# Crystals of space group P3m1: band gaps

This table gives the band gaps of 15 crystals of space group P3m1. The values come from HSE06@PBE calculations run in GPAW. Atomic positions and cells were relaxed beforehand with r2SCAN. No calculation was needed for the mean atomic mass. The formula determines it.

```
crystal     band gap (eV)  mean atomic mass (u)
Cd3Te2Se            0.921                 111.9
Zn5HgTe6            1.216                 107.8
ZnCd7Se8            1.392                  92.8
Zn2Pb2SeS3          1.331                  90.0
BeCd5Se3S3          1.588                  75.3
Zr2HfPb3O9          4.111                  75.1
Al2InAs3            1.560                  65.6
Zn5PbS6             1.429                  60.5
AlGa2As2P           1.880                  57.9
Si2GeSnO8           5.035                  31.3
MgGeN2              1.496                  31.2
KMgBiH6             3.392                  30.9
Mg2ZnO3             3.838                  27.0
Al5GaN6             4.863                  24.1
GaB2N3              4.020                  22.2
```

The band gap ranges from 0.921 eV for Cd3Te2Se to 5.035 eV for Si2GeSnO8. A higher mean atomic mass tends to go with a smaller band gap. The rule does not hold for every pair. Against the trend, the band gap of Zr2HfPb3O9 is larger than that of MgGeN2, at 4.111 eV against 1.496 eV. This holds although the mean atomic mass of Zr2HfPb3O9 is higher, at 75.1 u against 31.2 u.

Some crystals in this list exist only on paper. The calculations do not show whether they can be made.